## Table of volume per atom, minimum direct gap and minimum optical phonon frequency for crystals of three elements

The table lists the volume per atom, minimum direct gap and minimum optical phonon frequency of 9 crystals of three elements, as calculated with revPBE in SIESTA.

```
crystal,volume per atom (Å³),minimum direct gap (eV),min. optical phonon at Γ (cm⁻¹)
ZnHgS2 (P3m1),24.651,0.6,43.07
CsClO4 (F-43m),23.169,5.3,23.92
InBN2 (P-4m2),10.423,0.8,239.11
ZnPbS2 (P3m1),28.528,1.8,31.86
ScInN2 (R-3m),12.560,2.1,124.74
ScInN2 (P-4m2),15.739,1.8,158.21
CsCd4As3 (P4/mmm),29.122,0.3,38.14
VGaC2 (P6_3mc),12.601,0.8,81.70
YNiBi (half-Heusler),22.953,0.5,147.83
```

A general tendency is observed for the minimum optical phonon frequency to fall as the volume per atom rises. One departure is seen for ScInN2 (P-4m2), whose volume per atom of 15.739 Å³ is larger than the 12.560 Å³ of ScInN2 (R-3m), while its minimum optical phonon frequency of 158.21 cm⁻¹ is higher than the 124.74 cm⁻¹ of ScInN2 (R-3m). CsCd4As3 and CsClO4 constitute a further case that runs counter to the tendency. The volume per atom is larger for CsCd4As3, at 29.122 Å³ versus 23.169 Å³, whereas the minimum optical phonon frequency is higher for CsCd4As3 (38.14 cm⁻¹) than for CsClO4 (23.92 cm⁻¹).